Calculations with PBEsol in VASP 6.6.1 were carried out for 7 crystals of three elements, and the resulting minimum direct gaps are tabulated below. The mean atomic mass is not a calculated result but follows from the formula.

| crystal | structure | mean atomic mass (u) | minimum direct gap (eV) |
|---|---|---|---|
| SiGe5N8 | Cc | 35.9 | 2.8 |
| LiLuF4 | I4_1/a | 43.0 | 7.2 |
| Na2Ag3Cl5 | C2/m | 54.7 | 1.7 |
| B4Sb3P | Cm | 54.9 | 0.6 |
| AlIn5N6 | R3 | 57.1 | 0.3 |
| Hf3TiO8 | P4/mmm | 59.3 | 1.5 |
| MgCd2P2 | P-3m1 | 62.2 | 0.6 |

The minimum direct gap ranges from 0.3 eV for AlIn5N6 to 7.2 eV for LiLuF4. The mean atomic mass mostly decreases as the minimum direct gap increases. An exception is Hf3TiO8: its minimum direct gap is larger than that of B4Sb3P (1.5 eV against 0.6 eV), yet its mean atomic mass is higher (59.3 u against 54.9 u).